The table lists the change in volume per atom and distance to the site's neighbours of 6 point defects in crystals that contain cadmium. All values were calculated with TPSS in VASP.

| crystal | crystal structure | defect | change in volume (%) | mean distance to neighbours (Å) |
|---|---|---|---|---|
| MgCd | Pmma | Hg-doped, cell of 32 atoms | 0.0 | 3.1020 |
| Mg2CdAs2 | P-4m2 | 25% Ag | -1.1 | 3.0910 |
| Mg2Cd2HgTe5 | R3m | 16.7% Sb | 2.0 | 3.0697 |
| CdS | zinc blende | Se-doped, cell of 32 atoms | 0.8 | 2.6627 |
| CdCu2SnTe4 | I-42m | Pd-doped, cell of 32 atoms | 0.4 | 2.6430 |
| CdHgTeS | Cm | 25% Ga, +1.5% biaxial strain in the (11-20) plane | -0.2 | 2.6202 |

In this table, the change in volume per atom and the distance to the site's neighbours show no clear relation. Among these crystals, the change in volume per atom is largest for Mg2Cd2HgTe5 with 16.7% Sb (2.0 %). It is smallest for Mg2CdAs2 with 25% Ag (-1.1 %).